VASP calculations with PBEsol provided the transverse speed of sound and minimum optical phonon frequency of the 11 crystals of three elements in the table.

| crystal | structure | transverse speed of sound (km/s) | min. optical phonon at Γ (cm⁻¹) |
|---|---|---|---|
| MgCd3S4 | P-4m2 | 2.04 | 47 |
| Cu3Pd3Sn2 | P-6m2 | 2.13 | 62 |
| Mg3GaAs | Pm-3m | 2.26 | −110 |
| BeHgS2 | P-4m2 | 2.30 | 66 |
| Y3GaN4 | P-4m2 | 2.46 | 90 |
| TaFeSb | half-Heusler | 2.86 | 184 |
| TiAl2Ag | P4/mmm | 3.02 | 98 |
| ZrCdO3 | R3c | 3.21 | 86 |
| SrAs2O6 | P-31m | 3.55 | 127 |
| Al4GaP5 | Imm2 | 4.17 | 87 |
| Si2N2O | Imm2 | 5.61 | 160 |

Si2N2O has the highest transverse speed of sound in the table, 5.61 km/s. The lowest value, 2.04 km/s, belongs to MgCd3S4. A higher minimum optical phonon frequency tends to accompany a higher transverse speed of sound, though not in every case.

TaFeSb and Al4GaP5 are one exception. TaFeSb has the higher minimum optical phonon frequency of the two, 184 cm⁻¹ compared with 87 cm⁻¹, while its transverse speed of sound, 2.86 km/s, is lower than that of Al4GaP5, 4.17 km/s. For the 3 crystals that contain oxygen, the transverse speed of sound averages 4.12 km/s. The remaining crystals average 2.65 km/s. In the table of phonon frequencies, negative values denote imaginary frequencies. An imaginary frequency indicates that the structure is not stable in this form.